The following table collects the calculated substitution energy and distance to the site's neighbours of 12 lead-doped crystals. The calculations were carried out in MACE at the MACE-MPA-0 level.

| crystal | crystal structure | defect | substitution energy (eV) | mean distance to neighbours (Å) |
|---|---|---|---|---|
| Sc4Se3S3 | – | Pb-doped, sheet, cell of 20 atoms | 3.507 | 2.922 |
| NiSi2 | fluorite | Pb-doped, cell of 48 atoms | 5.539 | 2.770 |
| Zr10Sn7 | P-31m | Pb-doped, cell of 34 atoms | 0.982 | 2.864 |
| TiN | rock salt | Pb-doped, cell of 32 atoms | 8.329 | 2.252 |
| AlGaW2B2 | Amm2 | Pb-doped, cell of 30 atoms | 3.441 | 2.602 |
| Cu5Au3Sn8 | P2/m | Pb-doped, cell of 32 atoms | 0.314 | 2.912 |
| AlBN2 | P3m1 | Pb-doped, cell of 36 atoms | 7.502 | 2.093 |
| TaInSi2O8 | I-4m2 | Pb-doped, cell of 48 atoms | 2.399 | 2.330 |
| InAlN2 | Cm | Pb-doped, cell of 36 atoms | 4.684 | 2.244 |
| Mg2AgPd | P4/mmm | Pb-doped, cell of 32 atoms | 0.577 | 3.138 |
| Rh2Bi | antifluorite | Pb-doped, cell of 24 atoms | 0.362 | 2.719 |
| InTe | rock salt | Pb-doped, cell of 32 atoms | -0.097 | 3.225 |

The distance to the site's neighbours and the substitution energy tend to move in opposite directions across the table. An exception is Pb-doped Sc4Se3S3 compared with Pb-doped Rh2Bi. Although Pb-doped Sc4Se3S3 has the larger distance to the site's neighbours, 2.922 Å against 2.719 Å, its substitution energy of 3.507 eV is higher than the 0.362 eV of Pb-doped Rh2Bi. Only neutral defects are treated, and the pure elements serve as the source and sink of the exchanged atoms.